**Table of density and volume per atom for crystals of space group R3**

For this table I ran MACE with MACE-MPA-0 on 14 crystals of space group R3 and took their density and volume per atom from the output. The column with the mean atomic mass is taken from the formula, not from the calculations.

```
crystal     mean atomic mass (u)  density (g/cm³)  volume per atom (Å³)
Co4Si3Ge                   49.08              7.3                  11.1
YGa3O6                     39.41              5.9                  11.1
Mg2TiGeSe6                 64.29              4.6                  23.3
Li2TiMoO6                  25.37              4.0                  10.5
Ta3CoW2Mo3                139.70             14.4                  16.1
LaSc3O6                    36.98              4.7                  13.0
TiNi2SnO6                  38.00              5.7                  11.0
TiFe3O6                    31.14              4.8                  10.8
Lu2ScAlO6                  51.79              7.2                  11.9
ZnCd5S6                    68.32              4.5                  25.1
ScAl2GaO6                  26.46              4.5                   9.8
Zr4Te3SO4                  70.31              6.7                  17.4
Mn2BiSbO6                  53.66              6.9                  12.9
Zr3Sn3N8                   52.99              5.5                  16.0
```

Of all the crystals here, ZnCd5S6 has the largest volume per atom, 25.1 Å³, and ScAl2GaO6 the smallest volume per atom, 9.8 Å³. I see a general trend: a larger volume per atom usually comes with a higher mean atomic mass.

An exception I noticed is LaSc3O6: its volume per atom of 13.0 Å³ is above the 11.1 Å³ of Co4Si3Ge, but its mean atomic mass, 36.98 u, is lower than the 49.08 u I get for Co4Si3Ge. If I take only the 9 crystals that contain oxygen, the volume per atom averages 12.0 Å³. The others average 18.3 Å³.